### Density of states near the Fermi level and net spin moment per atom of crystals that contain oxygen

Calculations with WC in GPAW 26.7.0 provide the density of states near the Fermi level and net spin moment per atom of the 9 crystals that contain oxygen compiled below. Geometries were taken from a prior relaxation with r2SCAN.

| crystal | structure | DOS within 0.2 eV of the Fermi level (states/eV per atom) | net moment per atom (μB) |
|---|---|---|---|
| NaNiO2 | C2/m | 0.16 | 0.2 |
| La2AlFeO6 | P4/mmm | 0.33 | 0.4 |
| SrLuFe2O5 | P4/mmm | 0.44 | 0.8 |
| Y3TiO6 | P-62m | 0.46 | 0.1 |
| Ni2PbO3 | Cmmm | 0.65 | 0.1 |
| BiFeO3 | R3c | 0.68 | 0.9 |
| TiVO3 | cubic perovskite | 0.75 | 0.6 |
| FeHO2 | Cmcm | 0.76 | 1.1 |
| Fe2O3 | R-3c | 1.26 | 1.4 |

For the majority of entries, a larger net spin moment per atom is accompanied by a higher density of states near the Fermi level. Comparing La2AlFeO6 with Ni2PbO3 gives a counterexample. The net spin moment per atom of La2AlFeO6 (0.4 μB) exceeds that of Ni2PbO3 (0.1 μB), while the density of states near the Fermi level of La2AlFeO6 (0.33 states/eV per atom) is lower than that of Ni2PbO3 (0.65 states/eV per atom).